### Effective electron mass and volume per atom of crystals that contain phosphorus

Here are 9 crystals that contain phosphorus with their effective electron mass and volume per atom, all calculated with PBE in CP2K.

```
crystal            electron mass (mₑ)  volume per atom (Å³)
K4ZnP2 (R-3m)                   0.270                  35.2
K2PH4N (Pm)                     0.436                  18.9
GaAlP2 (R3m)                    0.265                  20.9
AlBP2 (P3m1)                    0.284                  16.2
Al2InSbP2 (I-4m2)               0.135                  25.7
Ga2B3P2N3 (Cm)                  0.404                  10.6
SiAsPO7 (P2_1)                  0.559                  10.4
Al4GaP5 (R3m)                   0.345                  20.9
KPH2 (P2_1/m)                   0.376                  21.0
```

I see a tendency for the volume per atom to be smaller in crystals whose effective electron mass is larger. Against this tendency, KPH2 has a larger effective electron mass than AlBP2 (0.376 mₑ against 0.284 mₑ) and yet a larger volume per atom (21.0 Å³ against 16.2 Å³).